Calculated density of states near the Fermi level, minimum optical phonon frequency, maximum zone-centre phonon frequency without LO shift and Fermi velocity of crystals of three elements

The table lists 8 crystals of three elements with their density of states near the Fermi level, minimum optical phonon frequency, maximum zone-centre phonon frequency without LO shift and Fermi velocity. All values were calculated with HSE12s in the unnamed plane-wave code.

| crystal | structure | DOS within 0.2 eV of the Fermi level (states/eV per atom) | min. optical phonon at Γ (cm⁻¹) | max. phonon at Γ, no LO shift (cm⁻¹) | mean Fermi velocity (×10⁵ m/s) |
|---|---|---|---|---|---|
| VRuGe | P-6m2 | 0.495 | 67 | 299.9 | 5.5 |
| RuMoGe | P-6m2 | 0.261 | 105 | 297.6 | 6.6 |
| Al2NiAg | Heusler | 0.178 | 110 | 273.4 | 14.0 |
| Al2NiPt | Heusler | 0.281 | 116 | 319.6 | 10.9 |
| TaRuGe | P-6m2 | 0.369 | 122 | 279.4 | 7.6 |
| NbRuGe | P-6m2 | 0.377 | 125 | 275.6 | 7.3 |
| Al2NiCu | Heusler | 0.173 | 139 | 312.1 | 13.6 |
| Al2NiRh | Heusler | 0.444 | 164 | 336.5 | 6.7 |

Crystals with a higher Fermi velocity mostly have a lower density of states near the Fermi level. This is a tendency, and exceptions occur. TaRuGe and RuMoGe go against this tendency. TaRuGe has the higher Fermi velocity of the two (7.6 ×10⁵ m/s against 6.6 ×10⁵ m/s). Yet its density of states near the Fermi level is higher (0.369 states/eV per atom against 0.261 states/eV per atom). RuMoGe and Al2NiRh agree closely in Fermi velocity, with 6.6 ×10⁵ m/s and 6.7 ×10⁵ m/s. They differ clearly in density of states near the Fermi level, with 0.261 states/eV per atom and 0.444 states/eV per atom.